Each row is one of 7 point defects in crystals that contain silicon, with its calculated distance to the site's neighbours, density of states near the Fermi level and change in volume per atom. The method was r2SCAN, and the program was VASP 6.6.1.

| crystal | crystal structure | defect | mean distance to neighbours (Å) | DOS within 0.4 eV of the Fermi level (states/eV per atom) | change in volume (%) |
|---|---|---|---|---|---|
| ZrTiPd2Si4 | Pm | 12.5% Ge | 2.73 | 0.4 | 1.5 |
| Pt3IrSi4 | Pm | 16.7% Ag | 2.69 | 0.2 | 1.2 |
| SiSn2 | Imma | As-doped, cell of 30 atoms | 2.69 | 0.1 | -1.0 |
| HfTiSi2 | Pmn2_1 | As-doped, cell of 32 atoms | 2.66 | 0.3 | 0.4 |
| WMoSi3Ge | P4mm | Nb-doped, cell of 24 atoms | 2.65 | 0.2 | 1.0 |
| YbScSi2 | Amm2 | 25% Ga, +0.75% biaxial strain in the (100) plane | 2.48 | 0.6 | 1.8 |
| Si4Ge3C | R3m | Co-doped, cell of 32 atoms | 1.78 | 0.1 | -1.1 |

Sort the rows by density of states near the Fermi level, and the change in volume per atom mostly rises along with it. Compare As-doped HfTiSi2 with Pt3IrSi4 with 16.7% Ag. The density of states near the Fermi level is 0.3 states/eV per atom for As-doped HfTiSi2 and 0.2 states/eV per atom for Pt3IrSi4 with 16.7% Ag. The change in volume per atom is 0.4 % and 1.2 %. So As-doped HfTiSi2 has the higher density of states near the Fermi level and yet the smaller change in volume per atom.